## Formation energy and shear modulus of crystals of space group P4mm

Listed here are 9 crystals of space group P4mm together with their formation energy and shear modulus, each value having been calculated at the MACE-MPA-0 level in MACE 0.3.16.

<table>
<tr><th>crystal</th><th>formation energy (eV/atom)</th><th>shear modulus (GPa)</th></tr>
<tr><td>Fe3Co3Ni4</td><td>−0.02</td><td>92.8</td></tr>
<tr><td>AlNiCuRu</td><td>−0.09</td><td>65.2</td></tr>
<tr><td>Fe3Ni3Pt2</td><td>−0.13</td><td>83.8</td></tr>
<tr><td>TiTaNbRu9</td><td>−0.16</td><td>93.1</td></tr>
<tr><td>Al2NiCu2Ag</td><td>−0.24</td><td>33.6</td></tr>
<tr><td>TaAlCoCu</td><td>−0.27</td><td>79.4</td></tr>
<tr><td>Mg2ZnCdO4</td><td>−1.99</td><td>47.8</td></tr>
<tr><td>TiNbPb2O6</td><td>−2.27</td><td>26.5</td></tr>
<tr><td>LiTiO3</td><td>−2.40</td><td>32.0</td></tr>
</table>

A higher shear modulus is usually accompanied by a higher formation energy in this table. Not every crystal fits. TiTaNbRu9 has a higher shear modulus than AlNiCuRu (93.1 GPa against 65.2 GPa), but a lower formation energy (−0.16 eV/atom against −0.09 eV/atom). At the upper end of the range of formation energies stands Fe3Co3Ni4 with −0.02 eV/atom, and at the lower end LiTiO3 with −2.40 eV/atom. For the 3 crystals that contain oxygen, the formation energy averages −2.22 eV/atom. The other crystals have a mean value of −0.15 eV/atom.